This table holds calculated elastic constant C44, mean nearest-neighbour distance, transverse speed of sound and longitudinal speed of sound for 11 crystals of space group R3m that contain lead. The method is MACE-MPA-0, the program MACE.

```
crystal       C44 (GPa)  mean nearest-neighbour distance (Å)  transverse speed of sound (km/s)  longitudinal speed of sound (km/s)
SiSn2Pb               8                               2.6823                              1.37                                3.00
Ge2SnPb              12                               2.6846                              1.49                                2.94
Ga4SiPb              14                               2.7285                              0.99                                2.75
In4SiPb              14                               2.9524                              0.84                                2.36
CdPbTeSe             16                               3.0128                              1.42                                2.78
Li4HgRh2Pb           16                               2.7088                              1.45                                3.30
Li4CdRh2Pb           17                               2.7202                              1.66                                3.52
Li4ZnRh2Pb           18                               2.5975                              1.85                                3.75
Ge9Pb                26                               2.5001                              2.30                                4.25
SnPbSeS              28                               2.9873                              1.71                                3.28
Zr3Hf2Pb5O15         43                               2.1331                              2.55                                4.83
```

A higher elastic constant C44 tends to go with a higher transverse speed of sound. In4SiPb and SiSn2Pb run against this: In4SiPb has the higher elastic constant C44 (14 GPa against 8 GPa), yet its transverse speed of sound is lower (0.84 km/s against 1.37 km/s). For the 3 crystals that contain silicon, the mean elastic constant C44 is 12 GPa. For the rest it is 22 GPa. At 43 GPa, the elastic constant C44 of Zr3Hf2Pb5O15 is the highest in the table. At 8 GPa, that of SiSn2Pb is the lowest.